The band gap and effective hole mass of 14 crystals of space group Pm that contain sulfur were computed at the r2SCAN level with VASP. The table below gives the results. The crystal structures had been relaxed with PBEsol before these calculations. Unlike the other columns, the mean atomic mass came from the formula rather than from the calculations.

| crystal | band gap (eV) | hole mass (mₑ) | mean atomic mass (u) |
|---|---|---|---|
| Li2SeC2SN2 | 4.48 | 1.32 | 22.1 |
| Mg2ZnCdS4 | 2.95 | 0.74 | 44.3 |
| CdPbTeSO6 | 2.70 | 1.22 | 57.5 |
| Mg6Te3Se2S | 2.53 | 0.70 | 59.9 |
| Mg2ZnCdS2O2 | 1.86 | 0.70 | 40.3 |
| Mg2ZnCdS3O | 1.80 | 0.71 | 42.3 |
| Sb4SeS3I4 | 1.48 | 0.81 | 97.5 |
| Mg2ZnCdSO3 | 1.23 | 0.60 | 38.3 |
| GaInSeS | 1.14 | 0.45 | 73.9 |
| Cd6Te3Se2S | 0.94 | 0.23 | 103.9 |
| Ag6AsPS8 | 0.92 | 0.88 | 63.1 |
| Cd4Te2SeS | 0.61 | 0.25 | 102.0 |
| BiSbTe2S | 0.45 | 0.11 | 123.6 |
| Fe2TeS3 | 0.40 | 0.66 | 55.9 |

Crystals with a larger band gap mostly had a larger effective hole mass as well. Against this, Mg6Te3Se2S had a larger band gap than Ag6AsPS8 (2.53 eV and 0.92 eV), while its effective hole mass was smaller (0.70 mₑ and 0.88 mₑ).